## Data set of effective hole mass and band gap for crystals that contain magnesium

Here you will find calculated values of the effective hole mass and band gap for 9 crystals that contain magnesium. The calculations were done with PBEsol in VASP 6.6.1.

\begin{tabular}{lrrr}
\hline
crystal & structure & hole mass (mₑ) & band gap (eV) \\
\hline
MgPb3Se2S2 & Cm & 0.193 & 0.5 \\
MgZn2Hg2Te5 & I-4m2 & 0.105 & 0.3 \\
MgCd2S3 & I-4m2 & 0.413 & 1.6 \\
MgGaInSnN4 & Pm & 0.410 & 0.5 \\
MgPb2TeSe2 & I4/mmm & 0.239 & 0.3 \\
Mg2VO3 & Immm & 1.980 & 1.1 \\
La2MgTiO6 & P4/mmm & 0.940 & 1.8 \\
Mg4Ga2O7 & P6\_3/mmc & 2.576 & 2.5 \\
MgZnCd2S4 & Amm2 & 0.506 & 1.8 \\
\hline
\end{tabular}

The mean band gap is 1.8 eV for the 3 crystals that contain oxygen and 0.8 eV for all the others. In most cases, a crystal whose band gap is larger also has an effective hole mass that is larger, although there are exceptions. Not every pair follows the trend. MgZnCd2S4, whose band gap is larger than that of Mg2VO3 (1.8 eV versus 1.1 eV), has an effective hole mass of 0.506 mₑ, which is smaller than the 1.980 mₑ found for Mg2VO3.